## Calculated work function and maximum atomic spin moment for films that contain iron

The table covers 9 films that contain iron. Its columns give the work function and maximum atomic spin moment, computed with PBEsol in Quantum ESPRESSO 7.5. The structures were relaxed beforehand with PBE.

```
crystal         crystal structure                     film  work function (eV)  max. spin moment of an atom (μB)
AlFe2Sn(110)                    –   8 Å, Sn at the surface               4.281                             2.333
FeB(001)                     Cmcm                   10.3 Å               5.069                             1.725
Mn2FeCo(110)                F-43m                    4.0 Å               4.519                             3.623
Fe3Ni5Ru2(101)                  –  10 Å, Ru at the surface               5.326                             2.755
Fe3Cu3Pt2(111)                  –   9 Å, Cu at the surface               4.846                             2.895
AlFe(110)                       –   8 Å, Al at the surface               4.664                             2.140
KFe2As2(101)               I4/mmm                    7.2 Å               3.956                             2.226
FeNi(110)                  P4/mmm                   10.7 Å               4.706                             2.975
FeNi3(111)                      –  10 Å, Ni at the surface               5.170                             2.994
```

Fe3Ni5Ru2(101) has the largest work function in the table, at 5.326 eV. KFe2As2(101) has the smallest work function, at 3.956 eV. There is no clear link between work function and maximum atomic spin moment in this table. 3 crystals in the table contain nickel. Their mean work function is 5.067 eV. The rest average 4.556 eV.